We report the minimum direct gap, effective electron mass and effective hole mass of 11 crystals that contain tin. The values were obtained from optB86b-vdW calculations in VASP 6.6.1. Before these calculations, the structures were relaxed with r2SCAN, which is a different method. The mean atomic mass in the table is not a result of the calculations. It follows directly from the chemical formula.

| crystal | structure | minimum direct gap (eV) | electron mass (mₑ) | mean atomic mass (u) | hole mass (mₑ) |
|---|---|---|---|---|---|
| Si2GeSnO8 | Cmm2 | 2.599 | 0.3 | 31.3 | 1.395 |
| IrSnSe | P2_1/c | 0.821 | 2.3 | 130.0 | 0.331 |
| GeSn2Te2Se | P3m1 | 0.436 | 0.4 | 107.4 | 0.262 |
| Si5SnC6 | P3m1 | 2.583 | 0.4 | 27.6 | 0.622 |
| Si7SnC8 | Pm | 1.673 | 0.4 | 25.7 | 0.662 |
| Si2GeSnO8 | Pmmm | 2.525 | 0.3 | 31.3 | 1.433 |
| MgAl2SnO6 | R32 | 1.727 | 0.3 | 29.3 | 0.690 |
| HfSnO4 | R-3m | 2.848 | 0.4 | 60.2 | 1.125 |
| CsSnBr3 | cubic perovskite | 0.549 | 0.1 | 98.3 | 0.058 |
| SiSn3O8 | P2/m | 1.524 | 0.2 | 42.7 | 1.590 |
| WSnO4 | P2_13 | 3.606 | 4.2 | 61.1 | 4.698 |

The minimum direct gap is largest for WSnO4 and smallest for GeSn2Te2Se. On the whole, the minimum direct gap and the effective hole mass rise together, with a larger minimum direct gap mostly matching a larger effective hole mass. The tendency does not hold for Si5SnC6 and SiSn3O8. Although Si5SnC6 has a larger minimum direct gap, 2.583 eV compared with 1.524 eV, its effective hole mass of 0.622 mₑ is smaller than the 1.590 mₑ of SiSn3O8. The same kind of deviation occurs for HfSnO4 and Si2GeSnO8 (Pmmm). HfSnO4 shows the larger minimum direct gap of the two, 2.848 eV compared with 2.525 eV. Its effective hole mass is still smaller than that of Si2GeSnO8 (Pmmm), 1.125 mₑ compared with 1.433 mₑ. A mean minimum direct gap of 2.471 eV is found for the 6 crystals that contain oxygen, while the other crystals average 1.212 eV.